## Point defects in crystals that contain oxygen: distance to the site's neighbours and change in volume per atom

Below are 11 point defects in crystals that contain oxygen with their distance to the site's neighbours and change in volume per atom. The values come from PBEsol calculations in the unnamed plane-wave code.

| crystal | crystal structure | defect | mean distance to neighbours (Å) | change in volume (%) |
|---|---|---|---|---|
| HfTi3O8 | Amm2 | 3.12% F | 1.948 | -1.1 |
| SiO2 | P4_12_12 | C-doped, cell of 48 atoms | 1.392 | -6.7 |
| GeO2 | rutile | Co-doped, cell of 24 atoms | 1.871 | -1.1 |
| Nb4O5 | P4_2/nmc | N-doped, cell of 36 atoms | 2.116 | -0.2 |
| LaAlO3 | R-3c | 7.14% P | 1.728 | -0.8 |
| NbGaO4 | C2/m | S-doped, cell of 36 atoms | 2.256 | 3.1 |
| NaAlO2 | R-3m | Ge-doped, cell of 64 atoms | 2.059 | 1.5 |
| Ba2TiNbO6 | P4/mmm | F-doped, cell of 30 atoms | 2.203 | 0.8 |
| LaCu7O12 | Im-3 | Cd-doped, cell of 40 atoms | 2.153 | 3.1 |
| Li2AlGaO4 | C222_1 | 12.5% Ti | 1.876 | 1.1 |
| CaZn5Cd2O8 | P3m1 | 16.7% In | 2.079 | 0.3 |

The change in volume per atom and the distance to the site's neighbours tend to rise together. The tendency does not hold for Li2AlGaO4 with 12.5% Ti and N-doped Nb4O5. Although Li2AlGaO4 with 12.5% Ti has the larger change in volume per atom of the two (1.1 %, -0.2 %), its distance to the site's neighbours of 1.876 Å is smaller than the 2.116 Å of N-doped Nb4O5.